### Crystals that contain sulfur: formation energy and Young's modulus

The formation energy and Young's modulus tabulated here were calculated for 13 crystals that contain sulfur. The calculations used MACE-MPA-0+D3(BJ) and were run in MACE. Mean atomic masses are included for reference. They are fixed by the composition and do not come from the calculations.

| crystal | formation energy (eV/atom) | Young's modulus (GPa) | mean atomic mass (u) |
|---|---|---|---|
| Sb3AsTe5S (R3m) | -0.132 | 47.9 | 111.0 |
| As2Se2S (Cm) | -0.148 | 34.9 | 68.0 |
| Bi2Sb6Te6SeS5 (Pm) | -0.260 | 43.9 | 107.7 |
| Sn6Se11S (Cm) | -0.424 | 41.3 | 89.6 |
| In6Te2Se3S (Cm) | -0.428 | 31.9 | 101.1 |
| Bi4Se3S3 (C2/m) | -0.466 | 43.1 | 116.9 |
| Zn2CdHgSeS3 (Pm) | -0.577 | 52.7 | 77.4 |
| AlInSeS (Pm) | -0.637 | 45.9 | 63.2 |
| HfSn3Se3S5 (Pm) | -0.758 | 54.9 | 77.7 |
| Ca6Si2SO (C2/m) | -1.287 | 63.8 | 34.5 |
| Hf4SeS7 (P3m1) | -1.664 | 64.3 | 84.8 |
| ZrHf2S6 (C2/m) | -1.680 | 64.3 | 71.2 |
| Ba2SeSO6 (Pm) | -2.293 | 64.7 | 48.2 |

As a rule, though not without exceptions, the crystals with a higher formation energy are those with a lower Young's modulus. An exception is Sb3AsTe5S compared with In6Te2Se3S: although the formation energy of Sb3AsTe5S is higher (-0.132 eV/atom against -0.428 eV/atom), its Young's modulus is higher (47.9 GPa against 31.9 GPa).